r2SCAN calculations in GPAW 26.7.0 supplied the formation energy and lattice parameter a of the 14 crystals of space group I-4 that contain oxygen in the following table.

<table>
<tr><th>crystal</th><th>formation energy (eV/atom)</th><th>a (Å)</th></tr>
<tr><td>AlPO4</td><td>-2.7799</td><td>4.982</td></tr>
<tr><td>KLaZrHfO6</td><td>-3.5027</td><td>5.730</td></tr>
<tr><td>LaScTaNbO8</td><td>-3.3792</td><td>5.218</td></tr>
<tr><td>LaScTa2O8</td><td>-3.4008</td><td>5.219</td></tr>
<tr><td>LaScNb2O8</td><td>-3.3552</td><td>5.205</td></tr>
<tr><td>CaZrTiPbO6</td><td>-3.0266</td><td>5.582</td></tr>
<tr><td>SiGeO4</td><td>-2.3092</td><td>4.956</td></tr>
<tr><td>TiSiO4</td><td>-3.0310</td><td>5.596</td></tr>
<tr><td>Ba2WMoO8</td><td>-2.8241</td><td>5.633</td></tr>
<tr><td>SiGeSn2O8</td><td>-1.9715</td><td>4.737</td></tr>
<tr><td>BaWMoPbO8</td><td>-2.4264</td><td>5.549</td></tr>
<tr><td>NaLaZrHfO6</td><td>-3.4743</td><td>5.685</td></tr>
<tr><td>WMoPb2O8</td><td>-2.0439</td><td>5.458</td></tr>
<tr><td>BaCaZrHfO6</td><td>-3.5668</td><td>5.760</td></tr>
</table>

BaCaZrHfO6 shows the largest lattice parameter a in the table (5.760 Å), SiGeSn2O8 the smallest (4.737 Å). On the whole, the formation energy is lower where the lattice parameter a is larger.

Ba2WMoO8 and LaScTa2O8 do not fit the pattern. With 5.633 Å, Ba2WMoO8 has a larger lattice parameter a than LaScTa2O8 with 5.219 Å, yet the formation energy of Ba2WMoO8 (-2.8241 eV/atom) is higher than that of LaScTa2O8 (-3.4008 eV/atom). The 3 crystals that contain hafnium have a mean lattice parameter a of 5.725 Å, the remainder one of 5.285 Å. Whether all of these crystals can actually be made is not established by calculations of this kind, and some exist only as theoretical structures.